Table of energy above the bulk, mean nearest-neighbour distance and band gap for sheets that contain tin

This entry collects energy above the bulk, mean nearest-neighbour distance and band gap for 10 sheets that contain tin. The values come from LDA calculations carried out in CP2K 2026.2.

| crystal | form | energy above the bulk (J/m²) | mean nearest-neighbour distance (Å) | band gap (eV) |
|---|---|---|---|---|
| PbSnS2 | 5 layers | 0.552 | 2.600 | 0.0 |
| CdSn3O4 | single layer | 0.549 | 2.150 | 1.4 |
| SnF4 | 2 layers | 0.519 | 1.928 | 3.7 |
| SnPbO2 | 4 layers | 0.336 | 2.233 | 0.5 |
| SnO2 | 2 layers | 0.316 | 2.080 | 2.2 |
| Sn2BiSb3Te8 | single layer | 0.281 | 3.020 | 0.6 |
| ZnSnSe2 | single layer | 0.250 | 2.527 | 1.1 |
| ZrSnSe4 | single layer | 0.221 | 2.665 | 0.0 |
| Sn2SeS3 | 2 layers | 0.219 | 2.576 | 1.0 |
| CaSnI2F2 | 2 layers | 0.200 | 2.661 | 1.6 |

There is a broad tendency for the mean nearest-neighbour distance to fall as the band gap rises, with some exceptions. CaSnI2F2 does not follow this pattern: its band gap is larger than that of SnPbO2 (1.6 eV against 0.5 eV), yet its mean nearest-neighbour distance is larger (2.661 Å against 2.233 Å). Sn2BiSb3Te8 has the largest mean nearest-neighbour distance in the table, at 3.020 Å, while SnF4 has the smallest, at 1.928 Å.